Calculations with PBE in CP2K supply the maximum atomic spin moment and gap between filled and empty levels of 9 point defects in crystals that contain boron, and these values make up the table below. The crystal structures used here had previously been relaxed with r2SCAN.

| crystal | crystal structure | defect | max. spin moment of an atom (μB) | gap between filled and empty levels (eV) |
|---|---|---|---|---|
| SrSnB2O6 | R-3 | Bi-doped, cell of 40 atoms | 0.296 | 0.233 |
| InBO3 | R-3c | In vacancy, cell of 39 atoms | 0.328 | 0.000 |
| AlBN2 | R3m | N vacancy (site 1 of 4), cell of 31 atoms | 0.405 | 0.000 |
| Al3B5N8 | Cm | Ge-doped, cell of 32 atoms | 0.477 | 0.036 |
| B3BiO6 | C2 | Sn-doped, cell of 40 atoms | 0.622 | 0.994 |
| AlBO3 | R-3c | Sn-doped, cell of 40 atoms | 0.805 | 0.589 |
| B6PN5 | R3 | B-on-P antisite, cell of 48 atoms | 0.827 | 0.419 |
| B2PN | P3m1 | P vacancy, cell of 35 atoms | 0.837 | 0.831 |
| FeBO3 | R-3c | O interstitial, cell of 41 atoms | 4.087 | 0.876 |

A larger maximum atomic spin moment is generally accompanied by a larger gap between filled and empty levels in this table. The tendency does not hold in every case. Compare the N vacancy in AlBN2 and Bi-doped SrSnB2O6: the former has the larger maximum atomic spin moment (0.405 μB against 0.296 μB), but its gap between filled and empty levels is smaller (0.000 eV against 0.233 eV). The 3 crystals that contain aluminium have a mean gap between filled and empty levels of 0.208 eV, the others one of 0.559 eV. For the B-on-P antisite in B6PN5 and the P vacancy in B2PN, the maximum atomic spin moments are nearly equal (0.827 μB, 0.837 μB), whereas the gaps between filled and empty levels, 0.419 eV and 0.831 eV, differ markedly.